We calculated mean nearest-neighbour distance and maximum zone-centre phonon frequency without LO shift for 11 crystals of space group R-3m with PET-OMat-S in UPET 0.3.1, and the results are collected in the table below. Mean atomic mass is listed for reference only. It comes from the formula, not from the calculations.

```
crystal     mean nearest-neighbour distance (Å)  max. phonon at Γ, no LO shift (cm⁻¹)  mean atomic mass (u)
MgMn3Cu2O8                               1.9808                                 569.9                    32
Li3Ni3RuO8                               1.9907                                 625.2                    28
NaRuO2                                   2.1670                                 476.7                    39
Sc3In2N5                                 2.2873                                 623.0                    43
Ni4PdPt                                  2.3838                                 241.8                    89
Fe2Co4AgSi                               2.3925                                 369.3                    60
NbMoSi2                                  2.5197                                 351.1                    61
ScVAs2                                   2.5905                                 250.1                    61
TlAsS2                                   2.7584                                 251.5                    86
Mg2SbBr                                  2.9313                                 230.8                    63
Sn2TeSe                                  3.0966                                 117.5                   111
```

For maximum zone-centre phonon frequency without LO shift, the range runs from 117.5 cm⁻¹ for Sn2TeSe up to 625.2 cm⁻¹ for Li3Ni3RuO8. In most cases a higher maximum zone-centre phonon frequency without LO shift goes along with a lower mean atomic mass. Sc3In2N5 and MgMn3Cu2O8 are a case where it does not hold. Sc3In2N5 has 623.0 cm⁻¹ for maximum zone-centre phonon frequency without LO shift and MgMn3Cu2O8 has 569.9 cm⁻¹, yet the mean atomic mass of Sc3In2N5 is higher, at 43 u against 32 u. Averaged over the 3 crystals that contain oxygen, the maximum zone-centre phonon frequency without LO shift is 557.3 cm⁻¹. The others average 304.4 cm⁻¹.